### Computed values of shear modulus, Fermi velocity, elastic constant C44 and Poisson's ratio for crystals that contain silver

The table below lists the shear modulus, Fermi velocity, elastic constant C44 and Poisson's ratio of 7 crystals that contain silver, calculated with r2SCAN in GPAW 26.7.0.

```
crystal             shear modulus (GPa)  mean Fermi velocity (×10⁵ m/s)  C44 (GPa)  Poisson's ratio
Li2InAg (F-43m)                   21.45                           10.85      40.13            0.308
Li2AgPb (F-43m)                   19.63                           10.40      39.34            0.311
Li2AgSn (Heusler)                 17.56                           10.94      44.84            0.322
MnAg3 (Cu3Au type)                31.04                            9.12      53.63            0.360
LiAg2Sn (Heusler)                 19.77                           12.29      44.59            0.369
AgAu3 (Cu3Au type)                24.84                           10.78      35.51            0.416
AlAg3 (Fm-3m)                     17.15                           14.04      54.04            0.425
```

The highest Fermi velocity in the table belongs to AlAg3, at 14.04 ×10⁵ m/s. The lowest belongs to MnAg3, at 9.12 ×10⁵ m/s. On the whole, the Fermi velocity is lower where the shear modulus is higher, though the tendency is not strict. Li2InAg and Li2AgPb run against this tendency. Li2InAg has the higher shear modulus of the two (21.45 GPa against 19.63 GPa), yet its Fermi velocity is higher (10.85 ×10⁵ m/s against 10.40 ×10⁵ m/s).